The following values of the change in volume per atom and distance to the site's neighbours refer to 12 gallium-doped crystals and were obtained from PET-MAD-S 1.6 calculations performed with UPET 0.3.1.

| crystal | crystal structure | defect | change in volume (%) | mean distance to neighbours (Å) |
|---|---|---|---|---|
| CdSnSe2 | P4/mmm | Ga-doped, cell of 32 atoms | 0.11 | 3.052 |
| HfTa2AlC2 | P-6m2 | Ga-doped, cell of 36 atoms | -0.12 | 3.006 |
| Al4Cu | I4/mmm | Ga-doped, cell of 25 atoms | 0.17 | 2.829 |
| ZnCdHgTe3 | P3m1 | Ga-doped, −2.4% biaxial strain in the (0001) plane, cell of 24 atoms | -0.58 | 2.642 |
| Si11Sn | Cm | Ga-doped, cell of 36 atoms | 0.27 | 2.463 |
| Cu2HgSnS4 | I-42m | Ga-doped, cell of 32 atoms | -1.75 | 2.299 |
| TaC | P6_3mc | Ga-doped, cell of 32 atoms | -0.40 | 2.064 |
| HfGeO4 | Cmmm | Ga-doped, cell of 24 atoms | 1.31 | 2.007 |
| SiC | Cm | Ga-doped, cell of 30 atoms | 1.19 | 1.993 |
| TiIrO4 | Cmmm | Ga-doped, cell of 24 atoms | -1.18 | 1.984 |
| CoPtO2 | R-3m | Ga-doped, cell of 28 atoms | 1.20 | 1.944 |
| LiCd5O3F5 | R3m | Ga-doped, cell of 28 atoms | -4.72 | 1.878 |

The change in volume per atom does not appear to follow the distance to the site's neighbours in any systematic way for the crystals listed here. Averaged over the 4 crystals that contain oxygen, the distance to the site's neighbours is 1.953 Å. For the others it is 2.543 Å. The largest distance to the site's neighbours in the table belongs to Ga-doped CdSnSe2 (3.052 Å), the smallest to Ga-doped LiCd5O3F5 (1.878 Å).